Below are calculated substitution energy, distance to the site's neighbours and change in volume per atom for 14 platinum-doped crystals that contain nickel. Method: PET-OMat-S, program: UPET.

```
crystal     crystal structure                                                             defect  substitution energy (eV)  mean distance to neighbours (Å)  change in volume (%)
Al2NiAgRu                I4mm                                         Pt-doped, cell of 25 atoms                     -1.10                             2.85                -0.645
In2Ni                  I4/mcm                                         Pt-doped, cell of 24 atoms                     -0.74                             2.81                 1.069
Al4NiRu3                Im-3m                                         Pt-doped, cell of 32 atoms                     -0.93                             2.63                 0.858
BaHfAl6Ni4             P6/mmm                                         Pt-doped, cell of 36 atoms                     -1.02                             2.62                 1.120
MnNi                CsCl type                                         Pt-doped, cell of 32 atoms                     -0.52                             2.59                 1.572
Fe2CoNi                  Pmm2                                         Pt-doped, cell of 24 atoms                     -0.29                             2.59                 1.486
Fe2Ni                  I4/mmm  Pt-doped, −2% biaxial strain in the (001) plane, cell of 27 atoms                     -0.21                             2.56                 0.701
FeNi3              Cu3Au type                                         Pt-doped, cell of 32 atoms                     -0.25                             2.56                 1.714
CaZnNiP2                I-4m2                                         Pt-doped, cell of 25 atoms                     -0.11                             2.54                 3.322
Ni                        fcc                                         Pt-doped, cell of 27 atoms                     -0.17                             2.53                 2.019
NiSi                    P2_13                                         Pt-doped, cell of 32 atoms                      0.30                             2.52                 1.964
CoNi3Si8                 C2/m                                         Pt-doped, cell of 36 atoms                     -0.05                             2.48                 1.946
Ni23B6                  Fm-3m                                         Pt-doped, cell of 29 atoms                     -0.34                             2.47                 1.354
CoNiSi4                P4/mmm                                         Pt-doped, cell of 24 atoms                     -0.01                             2.46                 3.182
```

Pt-doped CaZnNiP2 has the largest change in volume per atom in the table at 3.322 %, and Pt-doped Al2NiAgRu the smallest at -0.645 %. Substitution energy and change in volume per atom tend to move together here. The crystals with a higher substitution energy mostly show a larger change in volume per atom. This does not hold for Pt-doped Fe2Ni and Pt-doped MnNi, though: the substitution energy of Pt-doped Fe2Ni is higher (-0.21 eV compared with -0.52 eV), yet its change in volume per atom is smaller than that of Pt-doped MnNi (0.701 % compared with 1.572 %). Splitting the table: 3 crystals contain aluminium, and their mean change in volume per atom is 0.444 %, against 1.848 % for the remaining ones.

The defects are neutral, and their energies refer to atoms exchanged with the pure elements.